We calculated the maximum atomic spin moment and lattice parameter a of 11 crystals of the Cu3Au type with LDA in SIESTA 5.4.2 and give the results in the table.

```
crystal  max. spin moment of an atom (μB)   a (Å)
AuRh3                                0.00  3.8323
NiIr3                                0.53  3.7397
NiPt3                                0.55  3.7954
Ni3Pd                                0.65  3.5368
NiPd3                                0.76  3.7548
VFe3                                 0.87  3.4598
TaFe3                                0.90  3.5856
Mn3Ge                                1.56  3.5635
Fe3Ge                                2.02  3.5493
Fe3Sn                                2.15  3.7089
FePt3                                3.10  3.8266
```

Sorted by lattice parameter a, the crystals show no clear pattern in their maximum atomic spin moments. Compare Ni3Pd and Fe3Ge. Their lattice parameters a nearly match (3.5368 Å against 3.5493 Å), while their maximum atomic spin moments are clearly apart (0.65 μB against 2.02 μB).